This table gives calculated values of the elastic constant C44 and Young's modulus for 12 crystals of three elements. The calculations used PBE and were carried out in the unnamed plane-wave code.

```
crystal,structure,C44 (GPa),Young's modulus (GPa)
ZnAgPt2,P4/mmm,62.7,136.06
HfTiN2,P4/nmm,129.9,396.72
VBO3,R-3c,86.3,241.37
Ag4SO,P-43m,1.0,4.05
AuPtSn2,P-3m1,30.1,69.87
Si3Ge3N8,R-3m,176.1,477.27
MgZn2O3,P3m1,36.6,115.29
GePb3C2,I-4m2,22.2,49.75
Ga2CO,P3m1,60.9,151.16
ZrTaN2,P-6m2,131.3,412.40
Ga3InO6,R3,62.1,196.32
Ga3AsP2,P3m1,42.2,116.54
```

The highest elastic constant C44 in the table belongs to Si3Ge3N8, with 176.1 GPa. The lowest elastic constant C44 is that of Ag4SO, with 1.0 GPa. As a rule, though with some deviations, the crystals whose elastic constant C44 is higher are also those whose Young's modulus is higher. One deviation concerns ZnAgPt2 and Ga2CO. The elastic constant C44 is higher for ZnAgPt2, at 62.7 GPa against 60.9 GPa, but the Young's modulus of ZnAgPt2, 136.06 GPa, is lower than that of Ga2CO, 151.16 GPa.